Data for crystals of three elements: mean nearest-neighbour distance, density and band gap

This table contains calculated mean nearest-neighbour distance, density and band gap for 6 crystals of three elements. Method: optB88-vdW. Code: SIESTA 5.4.2.

| crystal | structure | mean nearest-neighbour distance (Å) | density (g/cm³) | band gap (eV) |
|---|---|---|---|---|
| RbLaS2 | R-3m | 3.04 | 3.9 | 2.5 |
| In3As2N | P3m1 | 2.45 | 5.6 | 0.0 |
| Cs5Br2Cl3 | Immm | 3.48 | 3.5 | 4.4 |
| ZrTaC2 | P4/mmm | 2.28 | 10.2 | 0.0 |
| TaSbBr8 | P2/m | 2.58 | 5.0 | 0.4 |
| La3GaIn4 | I4/mcm | 3.09 | 6.8 | 0.0 |

A larger band gap mostly goes with a lower density in these crystals. The density is highest for ZrTaC2 and lowest for Cs5Br2Cl3, at 10.2 g/cm³ and 3.5 g/cm³ respectively.